Point defects in crystals that contain scandium: calculated maximum atomic spin moment and maximum gap near the Fermi level

The maximum atomic spin moment and maximum gap near the Fermi level of 7 point defects in crystals that contain scandium are tabulated below. I obtained them from calculations with PBE0, carried out in the unnamed plane-wave code. The geometries come from an earlier relaxation with r2SCAN.

| crystal | crystal structure | defect | max. spin moment of an atom (μB) | max. gap near the Fermi level (eV) |
|---|---|---|---|---|
| YSc3AlN5 | Cm | N interstitial, cell of 51 atoms | 0.155 | 1.591 |
| ScAlO3 | R3c | 25% Pb | 0.158 | 2.691 |
| ScSbO4 | I-4 | Cd-doped, cell of 48 atoms | 0.193 | 4.122 |
| ScInSi2O7 | C2 | Cd-doped, cell of 44 atoms | 0.195 | 4.931 |
| YScSi2O7 | C2 | Bi-doped, cell of 33 atoms | 0.366 | 3.012 |
| ScInN2 | P3m1 | C-doped, cell of 36 atoms | 0.492 | 2.162 |
| ScAlN2 | Pna2_1 | Al vacancy, cell of 31 atoms | 0.533 | 1.931 |

I see no clear relation between maximum gap near the Fermi level and maximum atomic spin moment in this table.